Each row is one of 13 films that contain tantalum. The columns give density of states near the Fermi level and work function. Every value was calculated with PBEsol, using VASP.

| crystal | crystal structure | film | DOS within 0.2 eV of the Fermi level (states/eV per atom) | work function (eV) |
|---|---|---|---|---|
| TaGe2(0001) | – | 9 Å, Ta at the surface | 0.68 | 4.397 |
| TaWC(11-20) | P3m1 | 7.7 Å | 0.72 | 4.021 |
| ZrTaN(100) | P4/nmm | 7.7 Å | 0.84 | 3.883 |
| TaP4(001) | C2/c | 5.5 Å | 0.34 | 4.909 |
| Ta2WCN2(10-10) | – | 9 Å, C at the surface | 0.48 | 4.714 |
| TaNb2N3(010) | Cm | 7.3 Å | 0.56 | 4.223 |
| TaNbC2(110) | – | 11 Å, Nb at the surface | 0.35 | 3.705 |
| Ta3Si5Ge(001) | C2 | 19.8 Å | 0.55 | 4.293 |
| Ta3W5Mo2(100) | – | 8 Å, Mo at the surface | 1.21 | 4.133 |
| HfTaN2(11-20) | P-6m2 | 7.5 Å | 0.54 | 4.172 |
| Ta10CoPtMo8(110) | – | 9 Å, Pt at the surface | 0.75 | 4.769 |
| TaW3Si8(010) | Cmmm | 7.9 Å | 0.61 | 4.460 |
| TaCo2Si3(111) | – | 12 Å, Ta at the surface | 0.34 | 3.759 |

Knowing the work function of a crystal here says little about its density of states near the Fermi level. Compare Ta3W5Mo2(100) and HfTaN2(11-20). Their work functions are 4.133 eV and 4.172 eV, nearly equal. Their densities of states near the Fermi level are 1.21 states/eV per atom and 0.54 states/eV per atom, clearly apart.